### Density of states near the Fermi level, lattice parameter a and Fermi velocity across crystals with the half-Heusler structure

The following table collects calculated values of the density of states near the Fermi level, lattice parameter a and Fermi velocity for 10 crystals with the half-Heusler structure. Each value was obtained with r2SCAN, as implemented in the unnamed plane-wave code.

```
crystal  DOS within 0.2 eV of the Fermi level (states/eV per atom)  a (Å)  mean Fermi velocity (×10⁵ m/s)
LaPdSn                                                       1.698  6.862                             1.9
YPdSn                                                        1.024  6.614                             3.2
MgAuSn                                                       0.336  6.441                            10.4
ScPdSn                                                       0.864  6.371                             3.7
MnPtSn                                                       0.545  6.207                             6.8
ZnGaAu                                                       0.321  6.043                            12.6
LiGaAu                                                       0.416  6.037                             9.0
PaSO                                                         1.099  6.028                             1.7
WMoSi                                                        0.607  5.959                             5.8
PdRuGe                                                       0.745  5.750                             4.9
```

The density of states near the Fermi level and the Fermi velocity tend to move in opposite directions. The tendency does not hold for LaPdSn and PaSO. Of the two, LaPdSn has the higher density of states near the Fermi level, at 1.698 states/eV per atom compared with 1.099 states/eV per atom. Its Fermi velocity, however, is higher: 1.9 ×10⁵ m/s compared with 1.7 ×10⁵ m/s. Among the 3 entries that contain gold, the mean Fermi velocity is 10.7 ×10⁵ m/s. Among the other entries, it is 4.0 ×10⁵ m/s. The Fermi velocity ranges from 1.7 ×10⁵ m/s for PaSO to 12.6 ×10⁵ m/s for ZnGaAu.